Calculations with PET-MAD-S 1.6 in UPET 0.3.1 supplied the mean nearest-neighbour distance and density shown here for 7 crystals of space group P3_121. The mean atomic mass needs no calculation beyond the formula itself.

```
crystal	mean atomic mass (u)	mean nearest-neighbour distance (Å)	density (g/cm³)
GeSe2	76.86	2.3805	4.7
S	32.06	2.0678	1.9
SnO2	50.24	1.9460	5.0
TiO2	26.62	1.8082	2.2
GeO2	34.88	1.7432	4.2
SiO2	20.03	1.6127	2.6
AlNO4	17.50	1.4296	2.9
```

- GeSe2 has the largest mean nearest-neighbour distance in the table, at 2.3805 Å, and AlNO4 the smallest, at 1.4296 Å.
- Sorting by mean nearest-neighbour distance shows a tendency: the larger the mean nearest-neighbour distance, the higher the mean atomic mass, with some departures.
- S and SnO2 run against this tendency: S has the larger mean nearest-neighbour distance of the two (2.0678 Å against 1.9460 Å), yet its mean atomic mass is lower (32.06 u against 50.24 u).
- For SiO2 1.6127 Å, GeO2 1.7432 Å, SnO2 1.9460 Å, where one element moves down its group, the mean nearest-neighbour distance goes up at every step.